Calculated net spin moments per atom: crystals that contain cobalt

For 14 crystals that contain cobalt, we calculated the net spin moments per atom with WC, using Quantum ESPRESSO. The results are collected in the table. The crystal structures were relaxed beforehand with PBE, a different method from the one used for these calculations. Unlike the other columns, the mean atomic mass comes straight from the formula and not from the calculations. Whether all of these crystals can be made is not something these calculations can show. Some exist only as computed structures.

| crystal | mean atomic mass (u) | net moment per atom (μB) |
|---|---|---|
| MnCoB2 (Pmn2_1) | 33.87 | 0.5 |
| La2AlCoO6 (P4/mmm) | 45.97 | 0.1 |
| CoNiSi (half-Heusler) | 48.57 | 0.5 |
| AlCo3 (P-6m2) | 50.95 | 1.0 |
| ZnCo3N (Pm-3m) | 51.24 | 0.6 |
| Ba2CoMoO6 (Fm-3m) | 52.55 | 0.3 |
| Fe5Co4Ni (P4/mmm) | 57.36 | 2.2 |
| MnCo3 (P-6m2) | 57.93 | 0.9 |
| Co2NiCu3 (P4/mmm) | 61.20 | 0.6 |
| CoRh (WC type) | 80.92 | 1.3 |
| CoPd (WC type) | 82.68 | 1.1 |
| Co2Cu4PdPt (P4mm) | 84.19 | 0.5 |
| CoCuAg2 (P-6m2) | 84.55 | 0.5 |
| Co2Ir (Immm) | 103.36 | 0.0 |

The largest net spin moment per atom in the table belongs to Fe5Co4Ni and the smallest net spin moment per atom to Co2Ir. The mean atomic mass does not follow the net spin moment per atom in any clear way here.